Calculations with PBE+D4, performed in CP2K, provide the minimum direct gap and electron affinity of the 8 films that contain oxygen shown below. Structural relaxation preceded the calculations and was carried out with PBE.

| crystal | crystal structure | film | minimum direct gap (eV) | electron affinity (eV) |
|---|---|---|---|---|
| MgO(001) | rock salt | 12.8 Å | 3.721 | 1.46 |
| LuAlO3(11-20) | R3c | 5.2 Å | 3.326 | 2.64 |
| AlGaO3(0001) | R-3 | 13.4 Å | 3.513 | 3.21 |
| Al2O3(10-11) | R-3c | 6.0 Å | 4.789 | 3.34 |
| LuInO3(100) | C2/m | 17.5 Å | 1.975 | 4.27 |
| NaAuO2(100) | C2/m | 6.0 Å | 1.431 | 4.64 |
| ZnO(10-10) | wurtzite | 8.5 Å | 1.064 | 4.83 |
| TeO3(11-20) | R-3c | 7.6 Å | 0.294 | 8.32 |

As a rule, though with some exceptions, the minimum direct gap is smaller for crystals whose electron affinity is larger. The tendency does not hold for Al2O3(10-11) and LuAlO3(11-20): Al2O3(10-11) has the larger electron affinity of the two, 3.34 eV against 2.64 eV, but its minimum direct gap, 4.789 eV, is larger than that of LuAlO3(11-20), 3.326 eV. The largest electron affinity belongs to TeO3(11-20) (8.32 eV), the smallest to MgO(001) (1.46 eV).